**Calculated change in volume per atom and substitution energy of point defects in crystals that contain oxygen**

For 17 point defects in crystals that contain oxygen, the change in volume per atom and substitution energy were calculated with PET-OMat-S+D3(BJ) using UPET. The results are given below.

| crystal | crystal structure | defect | change in volume (%) | substitution energy (eV) |
|---|---|---|---|---|
| In2Si2O7 | C2/m | Ti-doped, cell of 44 atoms | −1.4 | −3.036 |
| MgZnO2 | P2 | Al-doped, cell of 32 atoms | 0.4 | −1.750 |
| Al2GaInO6 | R3 | Mg-doped, cell of 40 atoms | −1.0 | −1.627 |
| LiTaO3 | R3c | Mg-doped, cell of 40 atoms | −0.1 | −0.665 |
| ScTaPb2O6 | Amm2 | Al-doped, cell of 30 atoms | −0.2 | −0.517 |
| K3GaO3 | C2/m | Rb-doped, cell of 28 atoms | 1.1 | 0.271 |
| Y2O3 | C2/m | Gd-doped, cell of 45 atoms | 0.3 | 0.315 |
| Na3AgO | Pm-3m | Cu-doped, cell of 35 atoms | −0.5 | 0.838 |
| BiIO | P4/nmm | Cd-doped, cell of 24 atoms | −1.5 | 0.912 |
| AlIn3O6 | R3 | Ge-doped, cell of 40 atoms | −1.2 | 1.117 |
| ZrO2 | P4_2/nmc | Ti-doped, cell of 24 atoms | −2.0 | 1.532 |
| LuYO3 | P3m1 | Zr-doped, +1% biaxial strain in the (0001) plane, cell of 30 atoms | −0.3 | 1.671 |
| AlGaO3 | R3c | Ge-doped, cell of 40 atoms | −0.4 | 1.887 |
| SiGe3N4O2 | P1 | S-doped, cell of 30 atoms | 2.7 | 1.915 |
| HfTiO4 | I-4m2 | Nb-doped, cell of 30 atoms | −0.2 | 3.286 |
| Si2N2O | Cmc2_1 | Ge-doped, cell of 40 atoms | 1.8 | 6.583 |
| TaInO4 | P2/c | Ir-doped, cell of 24 atoms | −0.4 | 8.733 |

The substitution energy and the change in volume per atom show no clear relation in this table. The substitution energy of Ge-doped AlGaO3 (1.887 eV) is close to that of S-doped SiGe3N4O2 (1.915 eV), whereas the change in volume per atom differs markedly, at −0.4 % and 2.7 %. For the 3 crystals that contain silicon, the mean change in volume per atom is 1.0 %. For the remaining crystals it is −0.4 %.